Here are 10 crystals that contain magnesium, each with its elastic constant C12, longitudinal speed of sound and elastic constant C11. The numbers come from calculations with PET-OMat-S, run in UPET.

```json
[
  {"crystal": "MgHfTlAg", "structure": "F-43m", "C12 (GPa)": 68.11, "longitudinal speed of sound (km/s)": 3.2, "C11 (GPa)": 88.06},
  {"crystal": "NaMgSb", "structure": "P4/nmm", "C12 (GPa)": 8.09, "longitudinal speed of sound (km/s)": 3.7, "C11 (GPa)": 57.15},
  {"crystal": "SrMgGe", "structure": "P-6m2", "C12 (GPa)": 26.03, "longitudinal speed of sound (km/s)": 3.9, "C11 (GPa)": 78.40},
  {"crystal": "MgSnSe3", "structure": "R-3", "C12 (GPa)": 44.46, "longitudinal speed of sound (km/s)": 4.0, "C11 (GPa)": 87.24},
  {"crystal": "MgScAg2", "structure": "Heusler", "C12 (GPa)": 64.86, "longitudinal speed of sound (km/s)": 4.1, "C11 (GPa)": 88.80},
  {"crystal": "MgCd5SeS5", "structure": "P31m", "C12 (GPa)": 43.11, "longitudinal speed of sound (km/s)": 4.1, "C11 (GPa)": 75.93},
  {"crystal": "Mg3Cd2TeS4", "structure": "R3m", "C12 (GPa)": 38.12, "longitudinal speed of sound (km/s)": 4.5, "C11 (GPa)": 70.87},
  {"crystal": "MgZn2Cd3S6", "structure": "P3m1", "C12 (GPa)": 44.02, "longitudinal speed of sound (km/s)": 4.6, "C11 (GPa)": 84.20},
  {"crystal": "MgTiO3", "structure": "R3c", "C12 (GPa)": 112.26, "longitudinal speed of sound (km/s)": 8.1, "C11 (GPa)": 292.09},
  {"crystal": "MgO", "structure": "rock salt", "C12 (GPa)": 93.23, "longitudinal speed of sound (km/s)": 9.4, "C11 (GPa)": 271.92}
]
```

MgTiO3 has the highest elastic constant C11 in the table. The lowest belongs to NaMgSb. Crystals with a higher elastic constant C11 tend to have a higher elastic constant C12 as well. The tendency does not hold for SrMgGe and MgCd5SeS5. Of the two, SrMgGe has the higher elastic constant C11, at 78.40 GPa compared with 75.93 GPa. But its elastic constant C12 of 26.03 GPa is lower than the 43.11 GPa of MgCd5SeS5.